We computed the density and mean nearest-neighbour distance of 10 crystals that contain carbon at the PET-OMAD-S level in UPET, and the table gathers the values. The mean atomic mass listed alongside is simply derived from each formula.

```
crystal    structure  mean atomic mass (u)  density (g/cm³)  mean nearest-neighbour distance (Å)
Hf2C            R-3m                 123.0             12.6                                2.253
TaWBC          P-6m2                  96.9             12.4                                2.142
Hf3TaC4       P4/mmm                  95.6             13.4                                2.254
Hf2Nb4C3        C2/m                  85.0              9.7                                2.191
HfNbC2          R-3m                  73.9             10.6                                2.252
Si8Ge6SnC         Cm                  49.4              4.1                                2.267
MoC2          P6_222                  40.0              7.7                                2.127
Al4GeC2          R3m                  29.2              3.4                                2.139
Si2GeCO8          P3                  22.4              2.7                                1.525
B4C3            R-3m                  11.3              3.0                                1.610
```

- At the top end of the mean nearest-neighbour distance values sits Si8Ge6SnC with 2.267 Å. At the bottom end is Si2GeCO8 with 1.525 Å.
- The mean nearest-neighbour distance and the mean atomic mass largely go together in this set: a larger mean nearest-neighbour distance usually comes with a higher mean atomic mass.
- The trend does not hold for Si8Ge6SnC and TaWBC. Although the mean nearest-neighbour distance of Si8Ge6SnC is larger (2.267 Å versus 2.142 Å), its mean atomic mass (49.4 u) is lower than that of TaWBC (96.9 u).
- Although their mean nearest-neighbour distance is nearly identical, 2.142 Å for TaWBC and 2.139 Å for Al4GeC2, the two differ clearly in mean atomic mass, with 96.9 u and 29.2 u.

Whether all of these crystals can actually be made is not something these calculations can answer, and some of them are purely hypothetical.